Results for crystals that contain lithium: maximum zone-centre phonon frequency without LO shift and density

Calculations with PET-MAD-S 1.6 in UPET give the maximum zone-centre phonon frequency without LO shift and density for each of the 18 crystals that contain lithium in the table.

```
crystal     structure  max. phonon at Γ, no LO shift (cm⁻¹)  density (g/cm³)
Li4AsF           R-3m                                628.36             2.54
Li4Br3Cl        Pm-3m                                221.85             3.22
Li2CuN           P3m1                                725.67             3.54
LiIn2Pt       Heusler                                301.63            10.25
Li2GaPd         F-43m                                420.97             5.72
Li2HfWSe6          R3                                309.66             6.46
Na2LiAs3S6       P2/m                                444.50             3.58
LiGaTe2        I4/mcm                                234.91             5.12
Li3WF6          Fm-3m                                621.27             4.38
LiAlPF         P6_3mc                                721.65             2.60
LiY2Zn8In        Pmmm                                327.85             6.34
LiAlH4         I4_1/a                               1802.94             1.18
Li3Au           Fm-3m                                383.94             5.90
LiAl2AgTe4        I-4                                328.73             4.66
Li3Ag           Fm-3m                                352.55             3.23
Li2AlIn       Heusler                                350.19             3.75
LiBiSe2          R-3m                                226.93             6.39
LiMgC12        P6/mmm                               1275.60             2.43
```

Of the crystals in the table, LiIn2Pt has the highest density (10.25 g/cm³) and LiAlH4 has the lowest density (1.18 g/cm³). The density mostly runs against the maximum zone-centre phonon frequency without LO shift: crystals with a higher maximum zone-centre phonon frequency without LO shift generally show a lower density. Compare Li3Au with Li4Br3Cl: the maximum zone-centre phonon frequency without LO shift is higher for Li3Au (383.94 cm⁻¹) than for Li4Br3Cl (221.85 cm⁻¹), while the density of Li3Au (5.90 g/cm³) is higher than that of Li4Br3Cl (3.22 g/cm³). This is an exception to the tendency.